The minimum optical phonon frequency, mean nearest-neighbour distance, Fermi velocity and maximum zone-centre phonon frequency without LO shift of crystals of space group P-3m1 as calculated

The table below lists the minimum optical phonon frequency, mean nearest-neighbour distance, Fermi velocity and maximum zone-centre phonon frequency without LO shift of 9 crystals of space group P-3m1, as I calculated them with r2SCAN in the unnamed plane-wave code.

| crystal | min. optical phonon at Γ (cm⁻¹) | mean nearest-neighbour distance (Å) | mean Fermi velocity (×10⁵ m/s) | max. phonon at Γ, no LO shift (cm⁻¹) |
|---|---|---|---|---|
| Ru2W | -86.7 | 2.5987 | 3.989 | 218.5 |
| TaMo2 | 166.2 | 2.7480 | 7.355 | 230.5 |
| Ag2AuSb | 33.8 | 2.8808 | 10.262 | 152.1 |
| CuAuSn2 | 80.7 | 2.6828 | 11.833 | 203.9 |
| CuRh | 79.5 | 2.5791 | 3.471 | 253.1 |
| VWC2 | 188.4 | 2.1417 | 3.441 | 691.3 |
| ZrTaN2 | 142.8 | 2.2408 | 5.107 | 482.4 |
| Hf2CO | 129.8 | 2.2712 | 3.694 | 633.0 |
| AgPdSn2 | 84.8 | 2.7548 | 10.183 | 183.6 |

In most pairs of crystals, the one with the higher Fermi velocity has the lower maximum zone-centre phonon frequency without LO shift. The tendency does not hold for TaMo2 and Ru2W. The Fermi velocity of TaMo2 is higher (7.355 ×10⁵ m/s against 3.989 ×10⁵ m/s), but its maximum zone-centre phonon frequency without LO shift (230.5 cm⁻¹) is higher than that of Ru2W (218.5 cm⁻¹). In Fermi velocity, CuRh and VWC2 are almost equal, at 3.471 ×10⁵ m/s and 3.441 ×10⁵ m/s. In maximum zone-centre phonon frequency without LO shift they are not, at 253.1 cm⁻¹ and 691.3 cm⁻¹. Of the crystals listed, CuAuSn2 has the highest Fermi velocity (11.833 ×10⁵ m/s) and VWC2 the lowest Fermi velocity (3.441 ×10⁵ m/s).

In the phonon table, negative frequencies stand for imaginary ones. An imaginary frequency means that the structure is not stable in this form.